Each row of the table is one of 6 crystals of space group Pa-3. The longitudinal speed of sound and heat capacity at 300 K are given for each. The calculations used PET-OMAD-S and were run in UPET.

```
crystal,longitudinal speed of sound (km/s),isobaric heat capacity at 300 K (J/(K·mol of atoms))
RuS2,7.2,21.06
CuS2,5.4,23.08
OsSe2,5.1,23.44
PdSb2,4.0,24.40
MgTe2,3.7,24.36
PtBi2,3.0,24.85
```

The longitudinal speed of sound and the heat capacity at 300 K tend to move in opposite directions in this table. A crystal with a higher longitudinal speed of sound will most often have a lower heat capacity at 300 K. A few may break the pattern. Here is a case that breaks the rule. PdSb2 has a longitudinal speed of sound of 4.0 km/s, MgTe2 one of 3.7 km/s. So the longitudinal speed of sound is higher for PdSb2. Its heat capacity at 300 K is 24.40 J/(K·mol of atoms), though, and that is higher than 24.36 J/(K·mol of atoms) for MgTe2. Start with the extremes. RuS2 has the highest longitudinal speed of sound in the table, at 7.2 km/s. PtBi2 has the lowest, at 3.0 km/s.